**Work function and density of states near the Fermi level for a set of films that contain nitrogen**

For 12 films that contain nitrogen, I calculated the work function and density of states near the Fermi level with RPBE in SIESTA. The results are in the table below. The structures were not relaxed in these calculations but had been relaxed with PBEsol before.

```
crystal            crystal structure                    film  work function (eV)  DOS within 0.2 eV of the Fermi level (states/eV per atom)
ScN(110)                   rock salt                   7.9 Å               2.537                                                      0.115
Hf3AlN(110)                     Cmcm                   6.3 Å               2.916                                                      0.951
In2SbN(100)                        –  12 Å, N at the surface               4.548                                                      0.385
HfTiN2(10-10)                  P-3m1                   5.3 Å               3.430                                                      0.295
Ta2NbN3(10-10)                     –  14 Å, N at the surface               4.258                                                      0.393
Cd2NF(11-20)                    R-3m                   5.2 Å               4.059                                                      0.470
Hf4TiN5(110)                  I4/mmm                   8.9 Å               1.680                                                      0.411
Ta6Nb3C2N7(10-10)                  –  14 Å, C at the surface               4.275                                                      0.310
HfTi2CN2(010)                   Imm2                   6.5 Å               2.691                                                      0.350
HfTiNbN3(110)                   I4mm                   4.4 Å               2.050                                                      0.530
CrN(110)                   rock salt                   4.3 Å               4.316                                                      0.686
Ta6Nb3P2N7(10-10)                  –  14 Å, P at the surface               4.786                                                      0.344
```

The work function ranges from 1.680 eV for Hf4TiN5(110) to 4.786 eV for Ta6Nb3P2N7(10-10). Across these crystals, the density of states near the Fermi level and the work function vary without any clear relation to each other. Taking separately the 5 crystals that contain hafnium, I find a mean work function of 2.553 eV, compared with 4.111 eV for the other crystals. HfTi2CN2(010) and Ta6Nb3P2N7(10-10) have nearly the same density of states near the Fermi level (0.350 states/eV per atom and 0.344 states/eV per atom) but clearly different values of work function (2.691 eV and 4.786 eV).